Crystals that contain carbon, effective electron mass, minimum direct gap and effective hole mass

6 crystals that contain carbon, effective electron mass, minimum direct gap and effective hole mass. All values calculated with LDA in Elk 10.4.9. The crystal structures were relaxed beforehand with PBEsol.

| crystal | electron mass (mₑ) | minimum direct gap (eV) | hole mass (mₑ) |
|---|---|---|---|
| TiSiC2 (P-4m2) | 0.5 | 0.296 | 1.169 |
| ZrSiC2 (P6_3mc) | 0.5 | 0.831 | 0.692 |
| SiC (wurtzite) | 0.4 | 3.870 | 0.746 |
| GeC (zinc blende) | 0.3 | 3.460 | 0.340 |
| SiSnC2 (R3m) | 0.3 | 2.181 | 0.410 |
| SiC (zinc blende) | 0.3 | 4.511 | 0.493 |

Crystals with a larger effective hole mass mostly have a larger effective electron mass as well. Compare SiC (wurtzite) and ZrSiC2: effective hole mass 0.746 mₑ against 0.692 mₑ, effective electron mass 0.4 mₑ against 0.5 mₑ. Here the larger effective hole mass comes with an effective electron mass that is smaller. Of the crystals listed, TiSiC2 has the largest effective hole mass and GeC the smallest.